A table of crystals that contain mercury with density, formation energy and volume per atom

The density, formation energy and volume per atom below are computed values. We got them with PBEsol in VASP 6.6.1, for 12 crystals that contain mercury. The mean atomic mass is here for reference. It's fixed by the formula, not computed.

| crystal | structure | density (g/cm³) | formation energy (eV/atom) | volume per atom (Å³) | mean atomic mass (u) |
|---|---|---|---|---|---|
| MgCdHg2Te4 | Pm | 6.4 | -0.36 | 34.2 | 131.0 |
| Mg2HgTe3 | I-4m2 | 5.2 | -0.59 | 33.8 | 105.3 |
| Cd2Hg3Te4Se | C2 | 7.1 | -0.26 | 33.2 | 141.6 |
| Hg3Te2Se | C222 | 7.9 | -0.16 | 32.7 | 156.0 |
| Hg7Se6S | Imm2 | 8.0 | -0.19 | 28.5 | 136.4 |
| Hg2BiSbAs2 | Pm | 9.1 | 0.08 | 26.8 | 147.0 |
| Zn2Hg2TeSe2S | R3m | 6.8 | -0.35 | 26.0 | 106.2 |
| Zn3CdHg2Se6 | Cm | 6.4 | -0.47 | 25.4 | 98.6 |
| Hg4P | R-3m | 12.9 | 0.28 | 21.5 | 166.7 |
| Ba2Al2HgO6 | R-3m | 5.7 | -2.18 | 16.5 | 56.8 |
| MgCd2HgO4 | R3m | 6.9 | -1.20 | 15.4 | 64.2 |
| HgSiH2O4 | Pm | 7.1 | -1.44 | 8.6 | 36.8 |

The density runs from 5.2 g/cm³ for Mg2HgTe3 up to 12.9 g/cm³ for Hg4P. Now compare the density with the formation energy. A higher density mostly comes with a higher formation energy. The trend isn't perfect. Compare HgSiH2O4 with MgCdHg2Te4. Density: 7.1 g/cm³ and 6.4 g/cm³. Formation energy: -1.44 eV/atom and -0.36 eV/atom. So HgSiH2O4 has the higher density, but its formation energy is lower.